Results for crystals that contain gallium: density and density of states near the Fermi level

For 14 crystals that contain gallium, the density and density of states near the Fermi level come from calculations with LDA in the unnamed code. The table collects them.

| crystal | structure | density (g/cm³) | DOS within 0.2 eV of the Fermi level (states/eV per atom) |
|---|---|---|---|
| MnGaNiRh | Pmmm | 9.691 | 0.4 |
| Ga5Sb4As | P4/mmm | 7.198 | 0.5 |
| Mn2CrGaN | P4/mmm | 7.988 | 0.9 |
| GaNiAs | half-Heusler | 7.650 | 0.3 |
| GaSbP2 | P3m1 | 4.530 | 0.4 |
| Ti2Ga | P6_3/mmc | 6.089 | 1.1 |
| ZnGa | P4/mmm | 7.172 | 0.4 |
| GaFe2BiO6 | R3 | 7.830 | 0.5 |
| MnGaCo2 | Heusler | 9.315 | 0.5 |
| GaBi | R-3m | 9.334 | 0.5 |
| GaBi | NiAs type | 9.281 | 0.6 |
| GaNi3 | Cu3Au type | 9.606 | 1.1 |
| KNa3Ga6 | I4mm | 3.821 | 0.1 |
| GaAg3 | Cu3Au type | 10.339 | 0.3 |

At the top of the range in density is GaAg3, with 10.339 g/cm³. At the bottom is KNa3Ga6, with 3.821 g/cm³. No clear link between the density of states near the Fermi level and the density appears in these results.